## Calculated volumes per atom of crystals of space group P6/mmm that contain germanium

Below you will find 16 crystals of space group P6/mmm that contain germanium, together with their volumes per atom. These numbers were calculated using UPET 0.3.1 and PET-OMat-S. Bear in mind that the mean atomic mass needs no calculation of this kind, since it comes straight from the formula.

\begin{tabular}{lrr}
\hline
crystal & volume per atom (Å³) & mean atomic mass (u) \\
\hline
MoGe & 18.311 & 84.3 \\
LaIr3SiGe & 17.546 & 136.0 \\
PtGe2 & 17.386 & 113.4 \\
La2Zn3Ni4Ge3 & 16.725 & 77.2 \\
Na2Ni3Pd3Ge4 & 16.570 & 69.3 \\
LuMn6Ge2Sn4 & 16.425 & 86.5 \\
CuGe & 16.112 & 68.1 \\
Fe3Ge2Pb & 15.855 & 86.7 \\
MgMn6Ge6 & 14.251 & 60.7 \\
ScMn6Ge6 & 14.174 & 62.3 \\
ScFe6Ge6 & 13.787 & 62.8 \\
NbFe6Ge6 & 13.538 & 66.4 \\
TiFe6Ge6 & 13.457 & 63.0 \\
MgCo6Ge6 & 13.217 & 62.6 \\
NbCo6Ge6 & 13.074 & 67.9 \\
TiCo6Ge6 & 12.973 & 64.4 \\
\hline
\end{tabular}

The largest volume per atom in this table is that of MoGe, 18.311 Å³, while the smallest is that of TiCo6Ge6, 12.973 Å³. As a rule, crystals with a higher mean atomic mass also have a larger volume per atom, though there are exceptions. Compare NbCo6Ge6 with MgMn6Ge6. Although NbCo6Ge6 has the higher mean atomic mass of the two (67.9 u and 60.7 u), its volume per atom of 13.074 Å³ is smaller than the 14.251 Å³ of MgMn6Ge6. The 3 crystals that contain cobalt have a mean volume per atom of 13.088 Å³, while the rest have a mean of 15.703 Å³.

Whether every one of these crystals can be made is not something these calculations reveal, and some exist only on paper.